Calculated mean nearest-neighbour distance, minimum optical phonon frequency and maximum zone-centre phonon frequency without LO shift of crystals of space group Cmcm that contain silicon

For this exercise we computed the mean nearest-neighbour distance, minimum optical phonon frequency and maximum zone-centre phonon frequency without LO shift of 7 crystals of space group Cmcm that contain silicon with PET-OMAD-S, using UPET, and collected the results in the following table.

| crystal | mean nearest-neighbour distance (Å) | min. optical phonon at Γ (cm⁻¹) | max. phonon at Γ, no LO shift (cm⁻¹) |
|---|---|---|---|
| Ag2SiO3 | 1.806 | 23 | 1063.63 |
| BaSi | 2.910 | 63 | 352.24 |
| HfSi2 | 2.555 | 115 | 438.33 |
| NbSi2 | 2.512 | 120 | 444.68 |
| MoSi2 | 2.572 | 147 | 370.15 |
| NbSi | 2.505 | 155 | 426.14 |
| ScSi | 2.582 | 190 | 402.28 |

As a rule, though not without exceptions, the crystals whose maximum zone-centre phonon frequency without LO shift is higher are those whose mean nearest-neighbour distance is smaller. Not every pair follows the trend. Compare HfSi2 and NbSi: the maximum zone-centre phonon frequency without LO shift is 438.33 cm⁻¹ for HfSi2 and 426.14 cm⁻¹ for NbSi, while the mean nearest-neighbour distance is 2.555 Å and 2.505 Å, so here the mean nearest-neighbour distance is larger for the crystal whose maximum zone-centre phonon frequency without LO shift is higher.